**Computed transverse speed of sound and longitudinal speed of sound for crystals that contain tin**

This table collects the transverse speed of sound and longitudinal speed of sound of 11 crystals that contain tin. Each value was calculated in UPET with PET-OMat-S.

| crystal | structure | transverse speed of sound (km/s) | longitudinal speed of sound (km/s) |
|---|---|---|---|
| Ca2SnPI3 | P4/mmm | 1.993 | 3.6 |
| V2SnPbH2 | Pmm2 | 2.056 | 3.8 |
| Th2Sn3Bi3 | R-3m | 1.301 | 2.9 |
| Cd2SnTe2Se | P-3m1 | 1.763 | 3.3 |
| Mg2SnO4 | Imma | 3.844 | 6.9 |
| V2MoSnO8 | Immm | 4.256 | 7.9 |
| Al3Cu12Sn | P-6m2 | 2.439 | 4.9 |
| Co3AuSn4 | C2/m | 1.947 | 4.0 |
| BaSnO3 | cubic perovskite | 3.566 | 6.0 |
| Sn3PbSeS3 | P4/mmm | 2.055 | 3.8 |
| MgZnGeSnN4 | P1 | 3.714 | 6.6 |

Crystals with a higher longitudinal speed of sound tend to have a higher transverse speed of sound as well. The comparison of Co3AuSn4 with V2SnPbH2 departs from the trend: the longitudinal speed of sound is 4.0 km/s for Co3AuSn4 and 3.8 km/s for V2SnPbH2, but the transverse speed of sound is 1.947 km/s and 2.056 km/s, so Co3AuSn4 has the lower value.